Density and volume per atom of crystals of space group R-3m

The density and volume per atom given below for 9 crystals of space group R-3m were obtained from r2SCAN calculations performed with VASP. The mean atomic mass listed in the table is not a calculated quantity but follows directly from the chemical formula.

```
crystal,mean atomic mass (u),density (g/cm³),volume per atom (Å³)
Mg2TeS,52.1,3.977,21.74
NiRuSi4,45.4,5.405,13.93
Si7C,26.1,2.347,18.45
TaNb3C4,63.5,9.388,11.22
Ti4TaC5,43.2,6.912,10.39
CsGa7,77.6,5.603,23.01
Ta2Nb3C5,70.1,10.377,11.21
RbN3,31.9,2.252,23.50
ZrRuN2,55.1,8.594,10.64
```

RbN3 shows the largest volume per atom of all entries, 23.50 Å³. At the other end of the range lies Ti4TaC5, with 10.39 Å³. In most cases, a crystal whose volume per atom is larger has a density that is lower.

The trend does not hold for TaNb3C4 and Ti4TaC5. The volume per atom is larger for TaNb3C4 (11.22 Å³) than for Ti4TaC5 (10.39 Å³), but the density of TaNb3C4, 9.388 g/cm³, is higher than the 6.912 g/cm³ of Ti4TaC5. Because density equals the mean atomic mass divided by the volume per atom, the heavier atoms of TaNb3C4 (63.5 u, compared with 43.2 u for Ti4TaC5) make it the denser of the two, even though its volume per atom is larger. CsGa7 and Si7C also run counter to the trend: although the volume per atom of CsGa7 is larger (23.01 Å³ compared with 18.45 Å³), its density, at 5.603 g/cm³, is higher than that of Si7C, at 2.347 g/cm³. That CsGa7 is denser than Si7C in spite of its larger volume per atom is explained by the heavier atoms of CsGa7: its mean atomic mass is 77.6 u, against 26.1 u. With density defined as mean atomic mass over volume per atom, this is sufficient to reverse the order. The 3 crystals that contain tantalum have a mean volume per atom of 10.94 Å³, compared with 18.55 Å³ for the remainder.